**A table of crystals that contain titanium and their transverse speed of sound and bulk modulus**

We calculated the transverse speed of sound and bulk modulus of 16 crystals that contain titanium. The method was MACE-MPA-0+D3(BJ), and the program was MACE. The results fill the table below.

| crystal | structure | transverse speed of sound (km/s) | bulk modulus (GPa) |
|---|---|---|---|
| Na4TiZn2SnSe6S2 | Cm | 1.611 | 33.0 |
| Ba4Hf2TiSnO12 | I4/mmm | 3.640 | 158.9 |
| Ba2SrTi3O9 | Cm | 3.475 | 126.9 |
| Sr2ZrTiO6 | P4/m | 4.369 | 163.5 |
| ScTiO3 | Pmn2_1 | 4.500 | 189.4 |
| TiGeN2O | Cc | 2.944 | 38.4 |
| TiPtSe2S2 | P2/m | 1.782 | 35.9 |
| Hf2TiSnO8 | P2 | 2.620 | 169.6 |
| Ti2N2O | Cmc2_1 | 2.838 | 30.3 |
| Ti2SnPbO6 | I4mm | 2.305 | 49.4 |
| BaSrHfTiO6 | Pmmm | 3.877 | 172.1 |
| BaSrZrTiO6 | F-43m | 4.092 | 164.4 |
| HfTiPb2O6 | Amm2 | 2.349 | 126.6 |
| BaCaTi2O6 | Fm-3m | 4.731 | 186.2 |
| Mg2ZrHfTi2O10 | Cm | 3.654 | 146.2 |
| Sr2HfTiO6 | P4/mmm | 4.079 | 174.6 |

Crystals with a higher bulk modulus mostly have a higher transverse speed of sound as well. The rule is not strict, though. Not every crystal fits. Hf2TiSnO8 has a higher bulk modulus than Mg2ZrHfTi2O10, 169.6 GPa against 146.2 GPa. Yet its transverse speed of sound is lower, 2.620 km/s against 3.654 km/s. Ti2SnPbO6 and Ti2N2O also go against the trend. Ti2SnPbO6 has the higher bulk modulus, 49.4 GPa against 30.3 GPa. Yet its transverse speed of sound is lower, at 2.305 km/s against 2.838 km/s.